Here we summarize PBE calculations in GPAW 26.7.0 of the density of states near the Fermi level and lattice parameter a for 11 crystals of space group I4/mmm that contain phosphorus. The mean atomic mass is not a result of the calculations. It follows directly from the formula.

```
crystal  mean atomic mass (u)  DOS within 0.2 eV of the Fermi level (states/eV per atom)  a (Å)
LiCu2P2                  39.2                                                      0.201   3.91
LaPd2P2                  82.7                                                      0.314   4.22
YNi2P2                   53.6                                                      0.316   3.88
CaCu2P2                  45.8                                                      0.327   4.02
YRu2P2                   70.6                                                      0.390   4.05
BaPd2P2                  82.4                                                      0.416   4.41
CsHf2P2                 110.4                                                      0.484   4.46
CsZr2P2                  75.5                                                      0.512   4.53
SrFe2P2                  52.3                                                      0.526   3.82
BaFe2P2                  62.2                                                      0.537   3.83
CaRh2P2                  61.6                                                      0.608   4.06
```

In this table, CaRh2P2 has the highest density of states near the Fermi level, at 0.608 states/eV per atom, and LiCu2P2 the lowest, at 0.201 states/eV per atom. Sorting the crystals by density of states near the Fermi level does not put them in any recognizable order of mean atomic mass. The crystals LaPd2P2 and YNi2P2 have nearly the same density of states near the Fermi level, 0.314 states/eV per atom and 0.316 states/eV per atom, but clearly different values of mean atomic mass, 82.7 u and 53.6 u.